Computed work function and maximum atomic spin moment for a set of films with (110) faces

This memo collects calculated work function and maximum atomic spin moment for 13 films with (110) faces. The calculations were run with PBE in GPAW.

```
crystal          crystal structure                     film  work function (eV)  max. spin moment of an atom (μB)
TiCo(110)                CsCl type                    4.2 Å               4.042                              0.00
Li2TiAg3(110)                    –  13 Å, Ti at the surface               4.033                              0.40
VCo2Si(110)                Heusler                    6.0 Å               4.581                              0.43
Co3Ir2Si5(110)                   –  10 Å, Ir at the surface               4.527                              0.62
Al2CoPtRu2(110)               P4mm                    6.2 Å               4.839                              1.48
VAu4(110)                     I4/m                    9.2 Å               4.865                              2.05
AlFe3(110)                   Fm-3m                    8.1 Å               4.700                              2.46
FeCo(110)                        –   8 Å, Co at the surface               4.803                              2.54
FeCoB(110)                    Fmmm                    7.2 Å               4.407                              2.71
Fe3Co2Ni(110)               P4/mmm                    4.1 Å               4.771                              2.90
MnZn(110)                CsCl type                    4.2 Å               4.449                              3.33
MnInNi2(110)               Heusler                    8.6 Å               4.462                              3.72
MnPtSb(110)           half-Heusler                    6.6 Å               4.535                              3.87
```

No consistent pattern links the work function to the maximum atomic spin moment here.